# Point defects in crystals that contain silicon: outward shift of the neighbours, density of states near the Fermi level, maximum shift of a host atom and defect formation energy

Here are 9 point defects in crystals that contain silicon. The columns show outward shift of the neighbours, density of states near the Fermi level, maximum shift of a host atom and defect formation energy. These are calculated values. The method is r2SCAN, and the program is the unnamed code.

```
crystal      crystal structure                                                           defect  mean outward shift of neighbours (Å)  DOS within 0.4 eV of the Fermi level (states/eV per atom)  max. shift of a host atom (Å)  defect formation energy (eV)
SiGeSn2                   P3m1      Ge-on-Si antisite (next to 1 Ge and 3 Sn), cell of 32 atoms                                   0.0                                                       0.11                          0.041                        −0.183
CoNi3Si8                  Cmmm       Si vacancy (next to 2 Co, 2 Ni and 6 Si), cell of 23 atoms                                   0.0                                                       0.24                          0.054                         1.733
ThCu2Si2                I4/mmm                              Cu-on-Si antisite, cell of 25 atoms                                   0.0                                                       0.27                          0.068                         0.702
LiRh2Si2                P4/mbm                                     Rh vacancy, cell of 29 atoms                                   0.0                                                       0.25                          0.087                         2.460
Si8Ge5Sn                   R3m                Sn-on-Ge antisite (site 1 of 5), cell of 42 atoms                                   0.1                                                       0.08                          0.137                         0.465
La2CuIr4Si3              P-4m2                       Si vacancy (4-fold site), cell of 29 atoms                                   0.2                                                       0.40                          0.175                         2.260
WMoSi2Ge2                 Amm2  Si vacancy (next to 3 Ge, 3 Mo, 2 Si and 2 W), cell of 35 atoms                                   0.0                                                       0.31                          0.192                         2.368
Ti3WSi8                   Amm2                 W-on-Ti antisite (site 2 of 2), cell of 36 atoms                                   0.0                                                       0.38                          0.225                         2.159
NbSiC2                  P6_3mc       Si-on-C antisite (next to 1 Nb and 3 Si), cell of 32 atoms                                   0.3                                                       0.35                          0.589                         1.835
```

Among these crystals, the Si vacancy in La2CuIr4Si3 has the highest density of states near the Fermi level. The Sn-on-Ge antisite in Si8Ge5Sn has the lowest one. Compare the maximum shift of a host atom with the density of states near the Fermi level. Crystals with a larger maximum shift of a host atom mostly have a higher density of states near the Fermi level too. This is a tendency, not a rule. Not every pair fits. The Sn-on-Ge antisite in Si8Ge5Sn has the larger maximum shift of a host atom, 0.137 Å compared with 0.054 Å for the Si vacancy in CoNi3Si8. Its density of states near the Fermi level, 0.08 states/eV per atom, is lower than the 0.24 states/eV per atom of the Si vacancy in CoNi3Si8. A further exception follows. For the Si-on-C antisite in NbSiC2, the maximum shift of a host atom is 0.589 Å. For the Si vacancy in La2CuIr4Si3, it is 0.175 Å. So the Si-on-C antisite in NbSiC2 has the larger maximum shift of a host atom. But the density of states near the Fermi level of the Si-on-C antisite in NbSiC2 is lower, at 0.35 states/eV per atom against 0.40 states/eV per atom for the Si vacancy in La2CuIr4Si3. Split the table into two groups. The 3 crystals that contain germanium have a mean density of states near the Fermi level of 0.17 states/eV per atom. The rest average 0.32 states/eV per atom. The defects are neutral. Their energies refer to atoms exchanged with the pure elements.